Values of density, phonon-limited resistivity at 300 K and electron–phonon coupling constant for a set of crystals of three elements

All values in the table come from PBEsol calculations in the unnamed code, and they cover the density, phonon-limited resistivity at 300 K and electron–phonon coupling constant of 11 crystals of three elements.

```
crystal	structure	density (g/cm³)	resistivity from phonons at 300 K (μΩ cm)	electron–phonon coupling λ
CoPdO2	R-3m	8.13	4	0.05
HfTaMo4	Cmmm	12.55	5	0.22
BaCuGe3	I4mm	6.79	13	0.27
Mo2AsP	P-6m2	8.28	12	0.27
AlGaNi2	Heusler	7.55	7	0.36
TiTa3Si2	Fmm2	11.46	32	0.41
Ta2Al3Ir	P6_3/mmc	11.63	49	0.48
Ti3CN2	Immm	5.36	14	0.51
V2W3N5	P-6m2	12.75	19	0.54
TiTa3Ru2	P4/mmm	13.84	38	0.60
BaAlSi	P-6m2	3.97	74	0.78
```

TiTa3Ru2 has the highest density in the table, at 13.84 g/cm³, and BaAlSi the lowest, at 3.97 g/cm³. Between the phonon-limited resistivity at 300 K and the density there is no clear connection in these results.